Calculated values of mean nearest-neighbour distance, formation energy and density are given for 6 crystals that contain molybdenum. All calculations were carried out in VASP at the LDA level.

| crystal | mean nearest-neighbour distance (Å) | formation energy (eV/atom) | density (g/cm³) |
|---|---|---|---|
| Re3MoO12 (Im-3m) | 1.8718 | -2.035 | 6.64 |
| NbCr2Al2MoC2 (P3m1) | 2.1617 | -0.278 | 6.38 |
| TiMoS4 (P-3m1) | 2.3882 | -1.190 | 4.34 |
| Ni4Mo (I4/m) | 2.4770 | -0.127 | 10.05 |
| Rh5Mo (P-62m) | 2.6476 | -0.181 | 12.53 |
| Ti2Al10W3Mo (P4mm) | 2.6831 | -0.201 | 7.12 |

The highest density in the table is found for Rh5Mo (12.53 g/cm³), the lowest for TiMoS4 (4.34 g/cm³). Crystals with a higher density tend to have a higher formation energy as well. Against this tendency, the formation energy of Re3MoO12 (-2.035 eV/atom) is lower than that of NbCr2Al2MoC2 (-0.278 eV/atom), even though the density of Re3MoO12 (6.64 g/cm³) is higher than that of NbCr2Al2MoC2 (6.38 g/cm³).